I ran optB88-vdW calculations in VASP for 8 crystals that contain oxygen and collected their minimum direct gaps in the table below. The structures were relaxed beforehand with LDA, not with the method used here. Mean atomic mass is taken from the formula and is not an output of the runs.

| crystal | structure | mean atomic mass (u) | minimum direct gap (eV) |
|---|---|---|---|
| NbAlSiGeO8 | I-4m2 | 29.05 | 3.9 |
| ScNbSiGeO8 | I-4m2 | 30.55 | 3.5 |
| Ca2TaBiO6 | I4/m | 56.61 | 2.5 |
| LuNbSiGeO8 | I-4m2 | 41.38 | 3.3 |
| LaNbSiGeO8 | I-4m2 | 38.38 | 2.7 |
| InGaZnO4 | R3m | 44.85 | 1.4 |
| YNbSiGeO8 | I-4m2 | 34.21 | 3.3 |
| Li2TaNbO6 | R-3 | 38.37 | 3.1 |

NbAlSiGeO8 has the largest minimum direct gap in the table, 3.9 eV, and InGaZnO4 has the smallest minimum direct gap, 1.4 eV. As a rule in this table, a higher mean atomic mass goes together with a smaller minimum direct gap.

I note LuNbSiGeO8 against Li2TaNbO6 as an exception: the mean atomic mass is 41.38 u vs. 38.37 u, so the mean atomic mass of LuNbSiGeO8 is higher, while its minimum direct gap, 3.3 eV, is larger than the 3.1 eV I get for Li2TaNbO6. I split the table: the 5 crystals that contain germanium average 3.3 eV in minimum direct gap, the remaining ones 2.3 eV. In the series ScNbSiGeO8 3.5 eV, YNbSiGeO8 3.3 eV, LaNbSiGeO8 2.7 eV, where one element is replaced by the next one down its group, the minimum direct gap decreases each time.